### Computed minimum direct gap, minimum optical phonon frequency, maximum zone-centre phonon frequency without LO shift and effective hole mass for a set of crystals of two elements

The minimum direct gap, minimum optical phonon frequency, maximum zone-centre phonon frequency without LO shift and effective hole mass shown for these 18 crystals of two elements are calculated values, obtained with r2SCAN+D3(BJ) in the unnamed plane-wave code.

```
crystal  structure  minimum direct gap (eV)  min. optical phonon at Γ (cm⁻¹)  max. phonon at Γ, no LO shift (cm⁻¹)  hole mass (mₑ)
BeCl2         Ibam                      7.3                             75.7                                 696.0            2.91
MgCl2    CdI2 type                      6.4                            163.5                                 351.9            1.32
GeC           P3m1                      3.6                             59.3                                 799.3            0.44
GeS2          Ibam                      2.3                             77.7                                 456.6            1.87
HfS2     CdI2 type                      2.2                            157.9                                 336.0            0.79
C5Br4       P2_1/c                      2.1                             17.6                                1529.2            1.79
WS2       P6_3/mmc                      1.9                             25.7                                 444.4            0.64
MoS2      P6_3/mmc                      1.7                             31.9                                 476.2            0.72
WSe2      P6_3/mmc                      1.6                             22.5                                 311.2            0.81
NiO2     CdI2 type                      1.5                            532.7                                 682.6            3.39
H11C19      P2_1/c                      1.5                             32.1                                3209.8            3.01
SiSe2    CdI2 type                      1.5                            134.3                                 473.9            0.37
Rh2O3         R-3c                      1.2                            202.0                                 635.5            2.48
Sc2Se3        C2/m                      1.2                             64.4                                 306.4            0.68
BiBr          C2/m                      1.0                             24.9                                 150.4            0.46
InSe      P6_3/mmc                      0.9                             16.8                                 228.4            0.23
BiCl          C2/m                      0.8                             30.4                                 226.9            0.33
Sb2Te3        R-3m                      0.3                             47.8                                 173.5            0.08
```

The largest effective hole mass in the table belongs to NiO2, at 3.39 mₑ, and the smallest effective hole mass to Sb2Te3, at 0.08 mₑ. Crystals with a larger effective hole mass tend to have a higher maximum zone-centre phonon frequency without LO shift as well. The rule does not hold for every pair. MgCl2 has a larger effective hole mass than GeC (1.32 mₑ against 0.44 mₑ), yet a lower maximum zone-centre phonon frequency without LO shift (351.9 cm⁻¹ against 799.3 cm⁻¹).